Given below: shear modulus, formation energy, elastic constant C44 and elastic constant C11 of 6 crystals that contain phosphorus. All values were calculated with r2SCAN+rVV10, using the unnamed code.

```
crystal             shear modulus (GPa)  formation energy (eV/atom)  C44 (GPa)  C11 (GPa)
MgSiP2 (I-42d)                     36.9                     -0.5182         56     130.73
AlGaPN (P3m1)                      57.4                     -0.5090         54     179.56
Ga2In3P5 (I-4m2)                   40.8                     -0.3905         53     139.40
GaAlP2 (P3m1)                      52.8                     -0.6127         43     168.46
Li2MnCoP2 (P-4m2)                  54.2                     -0.6197         38     191.12
Ba3BPO3 (P6_3/mmc)                 30.9                     -2.5423         25     121.17
```

The formation energy is highest for Ga2In3P5 (-0.3905 eV/atom) and lowest for Ba3BPO3 (-2.5423 eV/atom). Formation energy and elastic constant C44 mostly rise together: a higher formation energy usually means a higher elastic constant C44.

Ga2In3P5 and MgSiP2 go against this. Ga2In3P5 has the higher formation energy (-0.3905 eV/atom against -0.5182 eV/atom), yet its elastic constant C44 is lower: 53 GPa against 56 GPa. Average formation energy of the 3 crystals that contain gallium: -0.5041 eV/atom. Of the others: -1.2267 eV/atom.